### Density of states near the Fermi level, maximum shift of a host atom and defect formation energy of point defects in crystals that contain arsenic from calculation

Below are 6 point defects in crystals that contain arsenic. Their density of states near the Fermi level, maximum shift of a host atom and defect formation energy come from PBEsol calculations carried out in GPAW 26.7.0.

| crystal | crystal structure | defect | DOS within 0.4 eV of the Fermi level (states/eV per atom) | max. shift of a host atom (Å) | defect formation energy (eV) |
|---|---|---|---|---|---|
| YAs | rock salt | Li interstitial, cell of 33 atoms | 0.138 | 0.197 | 0.411 |
| Ga2SbAs | P3m1 | Ga interstitial, cell of 37 atoms | 0.189 | 0.144 | 1.331 |
| BeGeAsP | R3m | Be vacancy, cell of 27 atoms | 0.200 | 0.181 | 2.180 |
| ScAl2As3 | P-6m2 | As vacancy (next to 6 Al), cell of 23 atoms | 0.336 | 0.110 | 1.843 |
| SrZrAs2 | R-3m | Zr vacancy, cell of 27 atoms | 0.417 | 0.093 | 5.923 |
| NbMoAs2 | P-3m1 | As-on-Nb antisite (site 1 of 2), cell of 32 atoms | 0.468 | 0.307 | 3.305 |

Among these crystals, the Li interstitial in YAs has the lowest defect formation energy, 0.411 eV, while that of the Zr vacancy in SrZrAs2 is highest, 5.923 eV. The defect formation energy and the density of states near the Fermi level tend to rise together: a higher defect formation energy usually means a higher density of states near the Fermi level. The Be vacancy in BeGeAsP and the As vacancy in ScAl2As3 go against this tendency: the Be vacancy in BeGeAsP has the higher defect formation energy (2.180 eV against 1.843 eV), yet its density of states near the Fermi level, 0.200 states/eV per atom, is lower than that of the As vacancy in ScAl2As3, 0.336 states/eV per atom.

Only neutral defects appear, and their energies are taken relative to the pure elements.